For 13 crystals of space group P3m1 that contain sulfur, the density, formation energy and lattice parameter a were calculated with LDA, using ABINIT. The values are collected below. The column for mean atomic mass is taken from the formula alone.

| crystal | density (g/cm³) | formation energy (eV/atom) | mean atomic mass (u) | a (Å) |
|---|---|---|---|---|
| GeSeS | 5.1 | -0.2267 | 61.22 | 3.46 |
| Be2HgS3 | 5.2 | -0.7650 | 52.47 | 3.57 |
| HfSeS | 7.3 | -1.5350 | 96.51 | 3.61 |
| ZrSeS | 5.0 | -1.5190 | 67.42 | 3.65 |
| Zn2HgS3 | 5.8 | -0.6536 | 71.25 | 3.84 |
| Mg3ZnS4 | 2.6 | -1.3467 | 33.32 | 3.90 |
| Ge3TeSeS | 5.8 | -0.2079 | 76.09 | 3.93 |
| Mg2HgS3 | 4.2 | -1.0871 | 57.56 | 4.02 |
| Cd2HgS3 | 6.0 | -0.5485 | 86.93 | 4.09 |
| MgCd2TeS2 | 4.7 | -0.7776 | 73.47 | 4.19 |
| Sn3TeSeS | 6.3 | -0.4096 | 99.13 | 4.20 |
| Cd2HgTeS2 | 6.4 | -0.4171 | 102.86 | 4.23 |
| Pb3TeSeS | 8.4 | -0.4909 | 143.37 | 4.31 |

Sorting by lattice parameter a roughly sorts by mean atomic mass as well, in the same direction. One case against the tendency: Mg2HgS3 has a lattice parameter a of 4.02 Å and HfSeS one of 3.61 Å, but the mean atomic mass of Mg2HgS3 (57.56 u) is lower than that of HfSeS (96.51 u). The lattice parameter a ranges from 3.46 Å for GeSeS up to 4.31 Å for Pb3TeSeS. Replacing one element by the next heavier one of its group raises the lattice parameter a each time: Ge3TeSeS 3.93 Å, Sn3TeSeS 4.20 Å, Pb3TeSeS 4.31 Å. Taking only the 5 crystals that contain tellurium, the mean lattice parameter a comes to 4.17 Å, against 3.77 Å for the remaining ones.